## Change in volume per atom and distance to the site's neighbours across point defects in crystals that contain nitrogen

For 9 point defects in crystals that contain nitrogen we have calculated the change in volume per atom and distance to the site's neighbours with PET-MAD-S 1.6+D3(BJ), using UPET 0.3.1, and the results are collected in the following table.

| crystal | crystal structure | defect | change in volume (%) | mean distance to neighbours (Å) |
|---|---|---|---|---|
| Y2ScInN4 | R3m | Al-doped, cell of 32 atoms | -2.0 | 2.21 |
| Sc3AlN4 | I4/mmm | Ti-doped, cell of 32 atoms | -1.0 | 2.15 |
| Al2InN3 | Cmc2_1 | Ge-doped, cell of 24 atoms | 0.4 | 1.90 |
| Sc2InN3 | Immm | 10% Zr | 0.8 | 2.23 |
| Ga2In2AsPN2 | Pm | O-doped, cell of 24 atoms | 0.9 | 1.96 |
| Y2Sc3N5 | Immm | 20% C | 2.6 | 2.36 |
| Y2ScGaN4 | R3m | Ba-doped, cell of 32 atoms | 3.9 | 2.58 |
| Ta3NbN4 | Cmm2 | 25% S | 11.1 | 2.35 |
| Sc3In2N5 | R-3m | 20% S | 11.3 | 2.64 |

On the whole, crystals with a larger distance to the site's neighbours also tend to have a larger change in volume per atom, although the trend is not without exceptions. Looking closely, Al-doped Y2ScInN4 and Ge-doped Al2InN3 do not fit the pattern. The distance to the site's neighbours is 2.21 Å for Al-doped Y2ScInN4 and 1.90 Å for Ge-doped Al2InN3, while the change in volume per atom is -2.0 % for Al-doped Y2ScInN4 and 0.4 % for Ge-doped Al2InN3, so the change in volume per atom of Al-doped Y2ScInN4 is smaller.